### Calculated maximum shift of a host atom, outward shift of the neighbours and defect formation energy for point defects in crystals that contain oxygen

For 11 point defects in crystals that contain oxygen, the maximum shift of a host atom, outward shift of the neighbours and defect formation energy were calculated with PBEsol using Quantum ESPRESSO 7.5, and the results are given below.

| crystal | crystal structure | defect | max. shift of a host atom (Å) | mean outward shift of neighbours (Å) | defect formation energy (eV) |
|---|---|---|---|---|---|
| Sr2HfO4 | P4_2/ncm | Hf-on-Sr antisite, cell of 28 atoms | 1.26 | -0.27 | 2.618 |
| CdO | wurtzite | Cd vacancy, −1% biaxial strain in the (0001) plane, cell of 35 atoms | 0.93 | 0.33 | 4.914 |
| Ba2ZrTiO6 | Fm-3m | Ti-on-Ba antisite, cell of 30 atoms | 0.59 | -0.04 | 3.339 |
| Si3GeO8 | Cmmm | O vacancy (site 2 of 3), cell of 23 atoms | 0.42 | -0.06 | 5.338 |
| LaYHf2O7 | Imma | Hf-on-La antisite, cell of 44 atoms | 0.27 | -0.22 | 2.591 |
| Li2O | antifluorite | Li vacancy, cell of 47 atoms | 0.19 | 0.13 | 3.636 |
| CoO | R-3m | O vacancy, cell of 27 atoms | 0.16 | -0.15 | 2.497 |
| MgRh2O4 | spinel | O vacancy, cell of 27 atoms | 0.14 | -0.11 | 3.088 |
| TiGeO4 | I4_1/a | Ti-on-Ge antisite, cell of 24 atoms | 0.12 | 0.07 | -4.122 |
| HfTiO4 | P-42_1m | Hf-on-Ti antisite, cell of 24 atoms | 0.12 | 0.08 | -1.290 |
| BaTiO3 | P4mm | Ba vacancy, −1% biaxial strain in the (001) plane, cell of 29 atoms | 0.08 | 0.04 | 9.029 |

The Cd vacancy in CdO has the largest outward shift of the neighbours in the table, 0.33 Å, and the Hf-on-Sr antisite in Sr2HfO4 has the smallest, -0.27 Å. Comparing the maximum shift of a host atom with the outward shift of the neighbours across the table reveals no clear pattern. Taking the 3 crystals that contain hafnium separately, their mean outward shift of the neighbours is -0.14 Å, compared with 0.03 Å for the remaining crystals. The energies listed are for neutral defects, taking the pure elements as the source and sink of atoms.